For this exercise, the band gaps of 6 crystals of space group Imm2 were calculated with RPBE, using Quantum ESPRESSO 7.5, and collected in the table below. The calculations started from structures that had been relaxed with PBEsol. The column for mean atomic mass did not come from the calculations. It was worked out from the formula.

```
crystal,mean atomic mass (u),band gap (eV)
In2BAs3,77.54,0.00
Mg2Hg3O5,73.04,0.00
Mg2Hg3Se5,104.52,0.43
Mg2Hg3Te5,128.84,0.52
Mg2Hg3S5,81.07,0.92
BaCaTi2O6,36.91,2.39
```

With only one element exchanged for its heavier group partner at each step, the band gap did not move consistently: Mg2Hg3O5 0.00 eV, Mg2Hg3S5 0.92 eV, Mg2Hg3Se5 0.43 eV, Mg2Hg3Te5 0.52 eV. The band gap did not follow the mean atomic mass in any clear way here.